Data on maximum atomic spin moments for crystals that contain iron

Using SIESTA at the BLYP level, we calculated the maximum atomic spin moments of 10 crystals that contain iron. The table summarizes the results. The structures used here were obtained from an earlier relaxation with PBE. The mean atomic mass requires no calculation, as the formula determines it.

| crystal | mean atomic mass (u) | max. spin moment of an atom (μB) |
|---|---|---|
| MnFePd6 (P4/mmm) | 93.7 | 4.034 |
| MnFePt6 (P4/mmm) | 160.2 | 3.929 |
| FeWO4 (P2/c) | 50.6 | 3.557 |
| MnFeNi6 (P4/mmm) | 57.9 | 3.391 |
| Fe9PdPt2 (P4/mmm) | 83.3 | 2.776 |
| Fe2CoNi (P4/mmm) | 57.3 | 2.637 |
| Fe4Co (I4/m) | 56.5 | 2.538 |
| Fe5NiGeSn (Amm2) | 66.2 | 2.417 |
| CrFeN2 (P3m1) | 34.0 | 1.793 |
| CrFeC2 (P-6m2) | 33.0 | 1.504 |

- A larger maximum atomic spin moment mostly goes with a higher mean atomic mass.
- Compared with Fe5NiGeSn, FeWO4 has a larger maximum atomic spin moment, 3.557 μB against 2.417 μB, and nevertheless a lower mean atomic mass, 50.6 u against 66.2 u.
- The mean maximum atomic spin moment is 3.785 μB among the 3 crystals that contain manganese and 2.460 μB among the others.
- With 4.034 μB, MnFePd6 shows the largest maximum atomic spin moment. CrFeC2 shows the smallest, with 1.504 μB.